Results for films with (10-10) faces: density of states near the Fermi level and work function

The table below lists the density of states near the Fermi level and work function of 13 films with (10-10) faces, calculated with LDA in VASP 6.6.1. The crystal structures had been relaxed with r2SCAN before these calculations were carried out.

| crystal | crystal structure | film | DOS within 0.2 eV of the Fermi level (states/eV per atom) | work function (eV) |
|---|---|---|---|---|
| LiC6(10-10) | P6/mmm | 7.5 Å | 0.320 | 5.746 |
| CoS(10-10) | NiAs type | 5.7 Å | 1.109 | 5.509 |
| VMoN2(10-10) | P-3m1 | 9.6 Å | 0.505 | 4.720 |
| TiMoN2(10-10) | P-3m1 | 7.4 Å | 0.567 | 4.595 |
| Ta2NbC3(10-10) | P-3m1 | 10.9 Å | 0.427 | 4.477 |
| TiMoC2(10-10) | R-3m | 5.3 Å | 0.582 | 4.440 |
| Nb2Al3Cu(10-10) | P6_3/mmc | 13.3 Å | 0.530 | 4.382 |
| AgPtBi2(10-10) | P-3m1 | 11.5 Å | 0.429 | 4.336 |
| ZrHfC2(10-10) | R-3m | 4.7 Å | 0.905 | 4.129 |
| HfAl2(10-10) | P6_3/mmc | 13.5 Å | 0.463 | 4.087 |
| ZrHfSn(10-10) | P-62m | 20.0 Å | 0.820 | 4.059 |
| Hf2TiC3(10-10) | P-3m1 | 5.5 Å | 0.526 | 4.037 |
| Zr2TaC3(10-10) | P-3m1 | 11.2 Å | 0.409 | 3.832 |

The highest density of states near the Fermi level here is that of CoS(10-10), 1.109 states/eV per atom, and the lowest is found for LiC6(10-10), 0.320 states/eV per atom. Knowing the work function of a crystal in this table tells us little about its density of states near the Fermi level. ZrHfC2(10-10) and HfAl2(10-10) have nearly the same work function (4.129 eV and 4.087 eV), but clearly different values of density of states near the Fermi level: 0.905 states/eV per atom and 0.463 states/eV per atom.